Crystals of space group P-4m2 that contain sulfur: lattice parameter a and density

The table below lists the lattice parameter a and density of 12 crystals of space group P-4m2 that contain sulfur, calculated with PET-MAD-S 1.6 in UPET 0.3.1.

\begin{tabular}{lrr}
\hline
crystal & a (Å) & density (g/cm³) \\
\hline
Hg2SeS & 4.2908 & 7.6 \\
CdHgS2 & 4.1889 & 6.1 \\
BeHgS2 & 3.7170 & 5.8 \\
Cd2TeS & 4.3839 & 5.3 \\
ZrHfS4 & 4.3963 & 5.3 \\
Cd2SeS & 4.2477 & 5.2 \\
Zn2TeS & 4.0663 & 5.1 \\
HfTiS4 & 4.2820 & 5.0 \\
Zn2SeS & 3.9112 & 4.8 \\
Zr3HfS8 & 4.4055 & 4.7 \\
MgCdS2 & 4.0827 & 3.5 \\
Mg2SeS & 4.1086 & 2.7 \\
\hline
\end{tabular}

- In this table there is no clear relation between the lattice parameter a and the density.
- The mean lattice parameter a is 4.3613 Å among the 3 crystals that contain hafnium and 4.1108 Å among the remainder.
- The lattice parameter a ranges from 3.7170 Å for BeHgS2 to 4.4055 Å for Zr3HfS8.
- The lattice parameter a hardly distinguishes Hg2SeS from HfTiS4, with 4.2908 Å against 4.2820 Å. The density, by contrast, is 7.6 g/cm³ for Hg2SeS and 5.0 g/cm³ for HfTiS4.